Films that contain oxygen compared by electron affinity, band gap and ionisation energy

This table covers 13 films that contain oxygen. It shows electron affinity, band gap and ionisation energy. Each value is an RPBE result from VASP. Structure relaxation was done separately, with PBEsol.

```
crystal         crystal structure    film  electron affinity (eV)  band gap (eV)  ionisation energy (eV)
MgO(10-10)               P6_3/mmc   9.1 Å                     2.0          3.105                    5.08
ZrHfO4(110)                I4_1/a   7.1 Å                     2.0          3.601                    5.63
ZrO2(110)                I4_1/amd   7.1 Å                     2.4          3.312                    5.73
ScAlO3(11-20)                 R3c   7.6 Å                     2.6          3.817                    6.39
Mg3ZnO4(010)                 C2/m   7.5 Å                     3.0          1.390                    4.39
HfO2(100)                  Pca2_1   5.2 Å                     3.1          4.175                    7.24
Ta2O5(010)                   Cmmm   6.5 Å                     3.4          2.012                    5.44
TaAlO4(010)                  C2/c  10.0 Å                     3.5          3.252                    6.79
NbGaO4(100)                  C2/m  11.9 Å                     4.2          3.299                    7.53
SiO2(0001)                 P3_221   9.1 Å                     4.4          3.856                    8.25
Sc2TaNbO8(001)               Immm  10.3 Å                     4.7          2.128                    6.87
TiO2(100)                P4_2/mnm   6.9 Å                     5.5          2.150                    7.65
SnO2(110)                  rutile  10.1 Å                     6.2          0.861                    7.08
```

In most cases, the electron affinity is larger when the ionisation energy is higher. This is a tendency, not a law. Take ZrHfO4(110) and Mg3ZnO4(010). ZrHfO4(110) has the higher ionisation energy, 5.63 eV against 4.39 eV. But its electron affinity is smaller, 2.0 eV against 3.0 eV.